Using UPET, the volume per atom and density were calculated at the PET-MAD-S 1.6 level for 11 crystals of space group Cm, and the values are summarised in the following table. Unlike the other columns, the mean atomic mass is obtained from the formula rather than from the calculations.

| crystal | mean atomic mass (u) | volume per atom (Å³) | density (g/cm³) |
|---|---|---|---|
| Ag2SbPS6 | 56.1 | 23.7 | 3.9 |
| SrHfSb6 | 124.6 | 28.8 | 7.2 |
| Sc3AlGa3N7 | 33.5 | 10.1 | 5.5 |
| Rb2Na2Se3S3 | 55.0 | 28.5 | 3.2 |
| Ge5Pb3 | 123.1 | 29.8 | 6.9 |
| AlIn3As4 | 83.9 | 26.9 | 5.2 |
| Zn2Cd3Se2S3 | 72.2 | 24.1 | 5.0 |
| ZrHf | 134.9 | 23.1 | 9.7 |
| Al2AsP | 40.0 | 21.7 | 3.1 |
| AlGaIn2As3P | 72.8 | 24.8 | 4.9 |
| SiGe8Sn | 72.8 | 23.7 | 5.1 |

The density and the mean atomic mass broadly increase together across the table. The comparison of Sc3AlGa3N7 with AlGaIn2As3P runs counter to this trend. Although Sc3AlGa3N7 has the higher density of the two (5.5 g/cm³ against 4.9 g/cm³), its mean atomic mass is lower (33.5 u against 72.8 u). The volume per atom of AlGaIn2As3P, 24.8 Å³, exceeds that of Sc3AlGa3N7, 10.1 Å³, by enough to outweigh its heavier atoms, so AlGaIn2As3P is the less dense crystal. The mean density is 4.0 g/cm³ for the 3 crystals that contain phosphorus and 6.0 g/cm³ for those that do not. Values of the density range from 3.1 g/cm³ for Al2AsP to 9.7 g/cm³ for ZrHf.